## Point defects in crystals that contain arsenic and their calculated change in volume per atom and distance to the site's neighbours

Listed below are the change in volume per atom and distance to the site's neighbours of 16 point defects in crystals that contain arsenic, as calculated in VASP with LAK.

| crystal | crystal structure | defect | change in volume (%) | mean distance to neighbours (Å) |
|---|---|---|---|---|
| Ga2In3As5 | I-4m2 | 10% Te | 4.3 | 2.92 |
| GaIn3SbAs3 | Pmm2 | 16.7% Te, +1% biaxial strain in the (001) plane | 3.2 | 2.86 |
| GaIn3As4 | R3m | Pb-doped, cell of 32 atoms | 2.7 | 2.83 |
| Ga4SbAs3 | P3m1 | Pb-doped, cell of 32 atoms | 2.7 | 2.83 |
| In5Sb4As | I-4m2 | 20% Ti | −1.8 | 2.81 |
| GaAs | zinc blende | 12.5% Sb | 7.0 | 2.74 |
| TiAs | P6_3/mmc | Sb-doped, cell of 32 atoms | 1.8 | 2.74 |
| In5AsP4 | R3m | 8.33% S | 1.4 | 2.69 |
| NiIrAs | P4/nmm | 25% Cu | 1.6 | 2.66 |
| Nb4AsP3 | Pmm2 | 25% Zr, −2% biaxial strain in the (001) plane | 2.9 | 2.65 |
| In2SbAs | P-4m2 | 25% Zn | −6.1 | 2.61 |
| AlGa4InAs6 | P3m1 | 16.7% S | 0.2 | 2.47 |
| Nb3AsP2 | Cm | 25% C | −3.0 | 2.43 |
| In5As2P3 | I-4m2 | 20% Si | −5.7 | 2.42 |
| Al3SbAs2 | P3m1 | 16.7% Be | −3.7 | 2.41 |
| BAs | zinc blende | Bi-doped, cell of 54 atoms | 1.7 | 2.28 |

The distance to the site's neighbours ranges from 2.28 Å for Bi-doped BAs to 2.92 Å for Ga2In3As5 with 10% Te. As a general tendency, rather than a rule, the crystals with a larger change in volume per atom are also those with a larger distance to the site's neighbours. The tendency does not hold for Nb4AsP3 with 25% Zr and In5Sb4As with 20% Ti. The change in volume per atom is 2.9 % for Nb4AsP3 with 25% Zr and −1.8 % for In5Sb4As with 20% Ti, but the distance to the site's neighbours of Nb4AsP3 with 25% Zr, 2.65 Å, is smaller than the 2.81 Å of In5Sb4As with 20% Ti. Averaged over the 6 crystals that contain gallium, the distance to the site's neighbours is 2.77 Å. For the others, the mean is 2.57 Å.